Data on crystals of the NiAs type: c-axis product of resistivity and mean free path and elastic constant C13

For 9 crystals of the NiAs type, the c-axis product of resistivity and mean free path and elastic constant C13 were calculated with PBEsol using the unnamed code, and the results are given below.

```
crystal  c-axis product of resistivity and mean free path (×10⁻¹⁶ Ω m²)  C13 (GPa)
LaI                                                                43.0         39
ZrTe                                                               32.1         85
PtSb                                                               11.3        104
AlAg                                                               11.1         70
PdSb                                                               10.4         91
NiSb                                                               10.3         91
ZnCu                                                                7.6         89
AlRh                                                                5.7        152
NbC                                                                 5.0        201
```

The c-axis product of resistivity and mean free path is largest for LaI (43.0 ×10⁻¹⁶ Ω m²) and smallest for NbC (5.0 ×10⁻¹⁶ Ω m²). Crystals with a higher elastic constant C13 mostly have a smaller c-axis product of resistivity and mean free path.

The tendency does not hold for PtSb and ZnCu. Although the elastic constant C13 of PtSb, 104 GPa, is higher than that of ZnCu, 89 GPa, its c-axis product of resistivity and mean free path of 11.3 ×10⁻¹⁶ Ω m² is larger than the 7.6 ×10⁻¹⁶ Ω m² of ZnCu. Replacing one element with the next heavier one of its group raises the c-axis product of resistivity and mean free path each time: NiSb 10.3 ×10⁻¹⁶ Ω m², PdSb 10.4 ×10⁻¹⁶ Ω m², PtSb 11.3 ×10⁻¹⁶ Ω m².